### A table of distance to the site's neighbours and change in volume per atom for iodine-doped crystals that contain tellurium

Using the unnamed code with PBEsol, I calculated the distance to the site's neighbours and change in volume per atom of 8 iodine-doped crystals that contain tellurium, and these are the values.

| crystal | crystal structure | defect | mean distance to neighbours (Å) | change in volume (%) |
|---|---|---|---|---|
| Cd3Hg3Te4Se2 | Cm | I-doped, cell of 24 atoms | 3.088 | 3.8 |
| Zn4Hg2Te3Se3 | P3m1 | I-doped, cell of 36 atoms | 3.016 | 2.1 |
| Mg2Hg2TeSe3 | R3m | I-doped, cell of 32 atoms | 3.007 | 2.5 |
| Cd7HgTe2Se6 | Amm2 | I-doped, cell of 32 atoms | 3.002 | 2.8 |
| MgZnCdTe3 | P3m1 | I-doped, cell of 36 atoms | 2.989 | 1.4 |
| ZnTe | wurtzite | I-doped, cell of 36 atoms | 2.841 | 1.5 |
| CdCu2SnTe2Se2 | Fmm2 | I-doped, cell of 32 atoms | 2.833 | 1.1 |
| Ga2CuAgTe2Se2 | C2 | I-doped, cell of 40 atoms | 2.798 | 1.2 |

Most crystals with a larger distance to the site's neighbours also have a larger change in volume per atom. One exception is I-doped Zn4Hg2Te3Se3: its distance to the site's neighbours is larger than that of I-doped Cd7HgTe2Se6 (3.016 Å against 3.002 Å), yet its change in volume per atom is smaller (2.1 % against 2.8 %).